## Calculated distance to the site's neighbours and change in volume per atom for silicon-doped crystals

Below are 19 silicon-doped crystals, each with its distance to the site's neighbours and change in volume per atom as calculated with PBEsol in the unnamed code.

| crystal | crystal structure | defect | mean distance to neighbours (Å) | change in volume (%) |
|---|---|---|---|---|
| VO2 | P4_2/mnm | Si-doped, cell of 24 atoms | 1.79 | 4.83 |
| HgS | zinc blende | Si-doped, cell of 54 atoms | 2.18 | 0.03 |
| YCo2Ge2 | I4/mmm | Si-doped, cell of 25 atoms | 2.29 | -0.69 |
| InAgSe2 | I-42d | Si-doped, cell of 40 atoms | 2.33 | -1.06 |
| TaC | rock salt | Si-doped, cell of 54 atoms | 2.40 | 1.83 |
| Na4HgP2 | R-3m | Si-doped, cell of 28 atoms | 2.41 | 1.20 |
| AlIn6Sb4P3 | R3m | Si-doped, cell of 42 atoms | 2.43 | -0.93 |
| AlGa7Pt4 | P-43m | Si-doped, cell of 48 atoms | 2.46 | -0.35 |
| HgTe | zinc blende | Si-doped, cell of 54 atoms | 2.47 | -1.31 |
| InN | rock salt | Si-doped, cell of 32 atoms | 2.52 | 5.00 |
| AlIn3BiAs3 | Amm2 | Si-doped, cell of 32 atoms | 2.52 | -2.46 |
| BaHfN2 | P4/nmm | Si-doped, cell of 32 atoms | 2.53 | 3.96 |
| InSb | wurtzite | Si-doped, cell of 36 atoms | 2.59 | -1.93 |
| BaMgAgGe2 | I-4m2 | Si-doped, cell of 25 atoms | 2.64 | -0.53 |
| Li3P | P6_3/mmc | Si-doped, +2% biaxial strain in the (0001) plane, cell of 72 atoms | 2.69 | 0.45 |
| Al3NiPt | Cm | Si-doped, −0.5% biaxial strain in the (11-20) plane, cell of 30 atoms | 2.74 | -0.21 |
| HfTiGa4 | I-4m2 | Si-doped, cell of 24 atoms | 2.83 | -0.39 |
| GaAg3 | Cu3Au type | Si-doped, cell of 32 atoms | 2.84 | -0.13 |
| La3SbO3 | C2/m | Si-doped, cell of 28 atoms | 3.75 | -0.53 |

The distance to the site's neighbours ranges from 1.79 Å for Si-doped VO2 up to 3.75 Å for Si-doped La3SbO3. In this table the distance to the site's neighbours and the change in volume per atom show no clear relation. Averaged over the 3 crystals that contain antimony, the distance to the site's neighbours is 2.92 Å. Over the remaining ones it is 2.48 Å.